### Change in volume per atom and distance to the site's neighbours of point defects in crystals that contain aluminium

This table holds calculated change in volume per atom and distance to the site's neighbours for 11 point defects in crystals that contain aluminium. The method is PBEsol, the program VASP 6.6.1.

| crystal | crystal structure | defect | change in volume (%) | mean distance to neighbours (Å) |
|---|---|---|---|---|
| Al7GaN8 | Cmmm | Pb-doped, cell of 32 atoms | 6.3 | 2.26 |
| Al2Fe | I4/mmm | 20% Ag | 5.7 | 2.64 |
| Zn2Al3GaO8 | R-3m | In-doped, cell of 28 atoms | 3.9 | 2.09 |
| AlGaIn2N4 | I-4 | Hg-doped, cell of 32 atoms | 2.6 | 2.23 |
| Al3Sb2As | P3m1 | Sn-doped, cell of 24 atoms | 1.7 | 2.76 |
| AlGaB3N5 | R3m | 5% O | 0.8 | 1.91 |
| InAlN2 | R3m | 7.14% C | 0.7 | 2.04 |
| Al3NiPtRh | P4mm | Ga-doped, cell of 24 atoms | 0.2 | 2.79 |
| KNaAl2Ge2 | P4mm | 6.25% Si | -0.1 | 2.56 |
| Al8BiAs7 | Pmm2 | Si-doped, cell of 32 atoms | -0.4 | 2.45 |
| Al5InN6 | Cm | B-doped, cell of 24 atoms | -3.7 | 1.70 |

Across this table, change in volume per atom and distance to the site's neighbours are not clearly related. Of all entries, Pb-doped Al7GaN8 has the largest change in volume per atom (6.3 %) and B-doped Al5InN6 the smallest (-3.7 %). The mean change in volume per atom is 3.4 % among the 4 crystals that contain gallium and 0.6 % among the rest.